For 11 crystals of space group R3m, the density and volume per atom were calculated with PBEsol using Quantum ESPRESSO 7.5. The values are given below. No calculation is needed for the mean atomic mass, which is fixed by the formula of each crystal.

| crystal | density (g/cm³) | volume per atom (Å³) | mean atomic mass (u) |
|---|---|---|---|
| AlBN2 | 3.34 | 8.19 | 16.45 |
| B2AsP | 4.20 | 12.59 | 31.88 |
| Ga3B2P4N | 4.12 | 14.84 | 36.87 |
| ScB4As5 | 4.98 | 15.42 | 46.28 |
| GaIn4N5 | 6.81 | 14.60 | 59.90 |
| YAgSeO | 6.68 | 18.12 | 72.94 |
| AlAgSe2 | 4.92 | 24.69 | 73.20 |
| AlInSbP | 4.50 | 27.15 | 73.63 |
| SbP | 5.66 | 22.41 | 76.37 |
| BaHfO2 | 7.35 | 19.63 | 86.95 |
| ScPb3B3 | 7.30 | 22.72 | 99.86 |

- The lowest density is obtained for AlBN2 (3.34 g/cm³) and the highest density for BaHfO2 (7.35 g/cm³).
- Mean atomic mass and density follow each other loosely: the crystals with a higher mean atomic mass are mostly those with a higher density.
- An exception is found for AlInSbP and GaIn4N5: AlInSbP has the higher mean atomic mass of the two (73.63 u against 59.90 u), yet its density is lower (4.50 g/cm³ against 6.81 g/cm³).
- Although the atoms of AlInSbP are heavier than those of GaIn4N5, AlInSbP has the lower density. The reason is the volume per atom, which is 27.15 Å³ for AlInSbP and 14.60 Å³ for GaIn4N5, and density is mean atomic mass divided by that volume.